**Calculated mean nearest-neighbour distance and formation energy of crystals of space group P4/mmm that contain oxygen**

The following table gathers calculated mean nearest-neighbour distance and formation energy for 11 crystals of space group P4/mmm that contain oxygen. The calculations were performed in MACE 0.3.16 at the MACE-MPA-0 level.

```
crystal	mean nearest-neighbour distance (Å)	formation energy (eV/atom)
In3IO4	2.330	-1.274
Ba4HfSnPb2O12	2.281	-2.376
ZrNbO4	2.196	-2.929
Na2Hf2O5	2.174	-2.949
HfTa3O8	2.171	-2.810
ZrTiSn2O6	2.145	-2.366
BaSr2Ti3O9	2.139	-3.270
Mg5CdO6	2.106	-2.489
YbNb2O6	2.047	-2.930
CuScO2	2.047	-1.973
NaCuO	2.044	-0.963
```

The extremes of formation energy are found in NaCuO (-0.963 eV/atom) and BaSr2Ti3O9 (-3.270 eV/atom). Knowing the formation energy of a crystal in this set would tell one little about its mean nearest-neighbour distance.